## Films with (100) faces: work function, density of states near the Fermi level and surface energy

For 19 films with (100) faces, the work function, density of states near the Fermi level and surface energy were calculated with PBE using GPAW 26.7.0. The results are given below.

```
crystal	crystal structure	film	work function (eV)	DOS within 0.2 eV of the Fermi level (states/eV per atom)	surface energy (J/m²)
Co2NiIr(100)	P2_1/m	5.1 Å	4.8	1.23	2.5
IrMo(100)	Pmma	13.4 Å	4.8	0.78	2.5
LuNi2B2C(100)	I4/mmm	6.9 Å	4.3	0.53	2.2
MnCoSi(100)	Pnma	8.6 Å	4.0	0.60	2.2
ScZr3Si4(100)	Imm2	3.8 Å	3.8	0.99	2.2
TiMoC(100)	I-4m2	4.3 Å	3.9	0.72	2.0
NbSiAs(100)	P4/nmm	10.5 Å	4.5	0.41	1.9
Ni3Pd2(100)	C2/m	3.7 Å	4.9	1.70	1.8
Co3PdGe4(100)	C2/m	11.6 Å	4.6	0.74	1.7
CoCuSi2(100)	Pmn2_1	6.8 Å	4.7	0.55	1.7
V2Ga5(100)	P4/mbm	9.0 Å	4.3	0.85	1.5
HfIrSi2(100)	Pmn2_1	12.1 Å	4.5	0.43	1.4
YCoCuP2(100)	I-4m2	7.7 Å	3.8	0.57	1.4
LuZrSb(100)	I4/mmm	8.5 Å	3.7	1.16	1.3
PtGe(100)	Pnma	5.8 Å	4.9	0.57	1.2
PtRuO4(100)	Cmmm	6.4 Å	6.3	0.60	1.1
GaIn5Pt3(100)	I-4m2	6.8 Å	4.3	0.49	0.8
Au3Bi(100)	Pmmn	9.3 Å	4.6	0.38	0.6
Al3Ga(100)	P2_1/m	6.6 Å	4.2	0.41	0.6
```

The work function ranges from 3.7 eV for LuZrSb(100) to 6.3 eV for PtRuO4(100). No consistent relation between the density of states near the Fermi level and the work function is apparent here. Crystals that contain platinum, 3 in number, average a work function of 5.2 eV. The rest average 4.3 eV.